In this exercise we work with 12 crystals that contain zinc, whose band gap, density and volume per atom were computed at the LDA level in GPAW. Keep in mind that the mean atomic mass follows from the formula alone.

```
crystal             band gap (eV)  density (g/cm³)  volume per atom (Å³)  mean atomic mass (u)
TiZnIr2 (Heusler)           0.000           15.271                  13.5                124.42
ZnHg3TeSe2S (Amm2)          0.000            7.662                  26.7                123.09
ZnTe (P6_422)               0.532            6.656                  24.1                 96.49
ZnGaInSe4 (I-4)             1.079            5.610                  23.9                 80.83
RbZn4As3 (P4/mmm)           0.000            5.723                  20.7                 71.47
ZnAg2GeS4 (I-4)             0.793            4.966                  20.1                 60.25
Mg2ZnPd (P4/mmm)            0.000            5.850                  15.6                 55.10
ZnSiP2 (I-42d)              1.111            3.532                  18.3                 38.85
MgZnS2 (P-4m2)              2.585            3.172                  20.1                 38.45
ZnCdSiGeO6 (R3)             2.690            6.295                   9.9                 37.45
ZnGeO3 (R-3)                2.585            6.442                   9.6                 37.20
MgZn3O4 (Pm-3m)             1.399            6.397                   9.2                 35.56
```

Of all entries, ZnHg3TeSe2S shows the largest volume per atom (26.7 Å³), while MgZn3O4 shows the smallest (9.2 Å³). Mean atomic mass and volume per atom tend to move together here, a higher mean atomic mass mostly coming with a larger volume per atom.

TiZnIr2 runs against this trend. Its mean atomic mass is higher than that of RbZn4As3 (124.42 u against 71.47 u), yet its volume per atom is smaller (13.5 Å³ against 20.7 Å³). Turning to Mg2ZnPd and MgZnS2, we meet another exception. The mean atomic mass is higher for Mg2ZnPd (55.10 u) than for MgZnS2 (38.45 u), yet the volume per atom of Mg2ZnPd is smaller, at 15.6 Å³ compared with 20.1 Å³ for MgZnS2. The 3 crystals that contain oxygen have a mean volume per atom of 9.6 Å³. The others average 20.3 Å³. Similar mean atomic mass does not guarantee similar volume per atom, as TiZnIr2 (124.42 u, 13.5 Å³) and ZnHg3TeSe2S (123.09 u, 26.7 Å³) show. Keep in mind that LDA usually underestimates volumes slightly, so the densities come out slightly too high.